Below are 8 crystals of space group Fmm2 that contain indium. We calculated their bulk modulus, lattice parameter c, Young's modulus and formation energy with MACE-MPA-0, using MACE.

```
crystal,bulk modulus (GPa),c (Å),Young's modulus (GPa),formation energy (eV/atom)
In2Ag2Te3Se,37,13.10,30.8,-0.3437
AlGaIn2Sb2As2,50,12.50,58.2,-0.2045
Zn2Al3In,58,8.93,31.4,0.1080
LuVIn,60,10.67,70.9,0.0705
Al3InAg2,66,8.86,36.7,0.0571
Al3InAu2,85,8.69,46.9,-0.1550
Al3InNi2,96,8.34,120.5,-0.3472
Al3InPd2,97,8.48,88.3,-0.4859
```

Compare the lattice parameter c and bulk modulus columns. Mostly, where the lattice parameter c is larger, the bulk modulus is lower. Take LuVIn and Zn2Al3In. The lattice parameter c of LuVIn is larger (10.67 Å vs. 8.93 Å), but its bulk modulus is higher (60 GPa vs. 58 GPa). This goes against the trend. In2Ag2Te3Se has the largest lattice parameter c in the table, with 13.10 Å. Al3InNi2 has the smallest lattice parameter c, with 8.34 Å.